### Calculated change in volume per atom, substitution energy and distance to the site's neighbours of silver-doped crystals

We calculated the change in volume per atom, substitution energy and distance to the site's neighbours for 11 silver-doped crystals and collected the results in the table below. The method was SevenNet-0, and the program was SevenNet 0.13.0.

```
crystal    crystal structure                      defect  change in volume (%)  substitution energy (eV)  mean distance to neighbours (Å)
Zn2SiO4                I-42d  Ag-doped, cell of 28 atoms                  2.51                      3.47                           2.1992
RuB2                    Pmmn  Ag-doped, cell of 48 atoms                  1.19                      3.66                           2.3403
Mg3MoN4               Pmn2_1  Ag-doped, cell of 32 atoms                  1.51                      3.56                           2.3426
ZnHgC2O6                 R-3  Ag-doped, cell of 40 atoms                 -0.27                      0.54                           2.4109
ZrWMo2Si4               Pmm2  Ag-doped, cell of 32 atoms                  0.88                      1.40                           2.5276
In2S3                   R-3c  Ag-doped, cell of 40 atoms                 -0.54                      1.76                           2.6833
TiFe               CsCl type  Ag-doped, cell of 32 atoms                  1.76                      1.50                           2.6922
Li3Al2Pd3               Pmm2  Ag-doped, cell of 32 atoms                  0.75                      1.02                           2.7657
Mg6AlSn                P-6m2  Ag-doped, cell of 24 atoms                 -1.34                     -0.23                           3.0884
PbTe               rock salt  Ag-doped, cell of 32 atoms                 -1.72                      0.94                           3.1788
BaCd11              I4_1/amd  Ag-doped, cell of 24 atoms                 -1.08                      0.03                           3.2433
```

The highest substitution energy in the table belonged to Ag-doped RuB2, with 3.66 eV, and the lowest to Ag-doped Mg6AlSn, with -0.23 eV. As a rule, a larger distance to the site's neighbours went along with a lower substitution energy in this table. The rule was a tendency, and it had exceptions. The trend breaks for Ag-doped TiFe and Ag-doped ZnHgC2O6. Although the distance to the site's neighbours of Ag-doped TiFe is larger (2.6922 Å, compared with 2.4109 Å for Ag-doped ZnHgC2O6), the substitution energy of Ag-doped TiFe is higher (1.50 eV, compared with 0.54 eV). All defects were treated as neutral, and their energies were given for atoms exchanged with the pure elements.